## Tabulated elastic constant C13, elastic constant C44, maximum zone-centre phonon frequency without LO shift and minimum optical phonon frequency of crystals that contain tungsten

This memo reports the elastic constant C13, elastic constant C44, maximum zone-centre phonon frequency without LO shift and minimum optical phonon frequency of 6 crystals that contain tungsten. All values were calculated with SevenNet-l3i5+D3(BJ) using SevenNet.

```
crystal	structure	C13 (GPa)	C44 (GPa)	max. phonon at Γ, no LO shift (cm⁻¹)	min. optical phonon at Γ (cm⁻¹)
WS2	R3m	17.43	15	440	242.9
WSnS4	P-6m2	16.54	13	412	27.9
WS2	P6_3/mmc	10.97	10	439	20.2
W2Mo2SeS7	P3m1	14.43	9	464	12.9
WMoSe2S2	P-6m2	17.54	8	456	18.8
Rb3W2Cl9	P6_3/mmc	9.56	6	316	-28.0
```

The highest elastic constant C44 in the table belongs to WS2 (R3m) (15 GPa). The lowest belongs to Rb3W2Cl9 (6 GPa). In general, crystals with a higher minimum optical phonon frequency also have a higher elastic constant C44, although the relation is not strict. This does not hold for WMoSe2S2 and W2Mo2SeS7. The minimum optical phonon frequency is 18.8 cm⁻¹ for WMoSe2S2 and 12.9 cm⁻¹ for W2Mo2SeS7, whereas the elastic constant C44 is 8 GPa for WMoSe2S2 and 9 GPa for W2Mo2SeS7, so that the elastic constant C44 of WMoSe2S2 is lower. The phonon frequencies below follow the usual convention, in which an imaginary frequency is reported as a negative value. Where one appears, the structure is not stable in the form considered.